This entry collects the density and lattice parameter a of 7 crystals of space group P-62m that contain indium. The values are results of r2SCAN calculations performed with VASP.

```
crystal   density (g/cm³)  a (Å)
LuInPt               12.9   7.57
ThInIr               13.1   7.65
Zr6In2Ni              7.1   8.08
GaIn2                 7.0   8.38
YInPt                10.2   7.64
LaInPt               10.4   7.73
CaInGe                5.1   7.46
```

The lattice parameter a ranges from 7.46 Å for CaInGe to 8.38 Å for GaIn2. Comparison of the density with the lattice parameter a reveals no consistent tendency in either direction.